Calculated work function and density of states near the Fermi level are given for 15 films that contain tungsten. The calculations used PBEsol and were run in VASP. Structures were taken from a prior relaxation with PBE.

| crystal | crystal structure | film | work function (eV) | DOS within 0.2 eV of the Fermi level (states/eV per atom) |
|---|---|---|---|---|
| WSiGe(001) | C2/m | 18.3 Å | 4.9 | 0.376 |
| Ta3V2WC6(11-20) | – | 9 Å, W at the surface | 4.6 | 0.449 |
| Ta2WCN2(010) | Amm2 | 13.8 Å | 4.5 | 0.450 |
| WSi2(100) | I4/mmm | 9.7 Å | 5.0 | 0.513 |
| TaWSi4(100) | Cmmm | 9.2 Å | 4.3 | 0.540 |
| WMoSi4(100) | C2/m | 7.9 Å | 4.5 | 0.567 |
| WMo2N3(11-20) | – | 9 Å, W at the surface | 4.7 | 0.650 |
| TaWMo(11-20) | P3m1 | 11.3 Å | 4.7 | 0.665 |
| TiW4(0001) | R-3m | 9.2 Å | 4.3 | 0.809 |
| W3Mo(0001) | R-3m | 5.5 Å | 4.2 | 0.985 |
| TiW2(010) | Cmmm | 20.2 Å | 4.6 | 1.026 |
| WMo(100) | Cmmm | 9.5 Å | 4.1 | 1.036 |
| TiTa2W3(100) | P2/m | 11.2 Å | 3.9 | 1.172 |
| TaW2(10-10) | P-3m1 | 3.9 Å | 4.4 | 1.224 |
| WMo3(0001) | R-3m | 3.7 Å | 4.2 | 1.473 |

The density of states near the Fermi level ranges from 0.376 states/eV per atom for WSiGe(001) to 1.473 states/eV per atom for WMo3(0001). A larger work function mostly goes with a lower density of states near the Fermi level in this set.

A counterexample is TiW2(010) against TaWSi4(100): its work function is larger (4.6 eV against 4.3 eV), but its density of states near the Fermi level of 1.026 states/eV per atom is higher than the 0.540 states/eV per atom of TaWSi4(100). The mean density of states near the Fermi level is 0.499 states/eV per atom over the 4 crystals that contain silicon and 0.904 states/eV per atom over all other entries.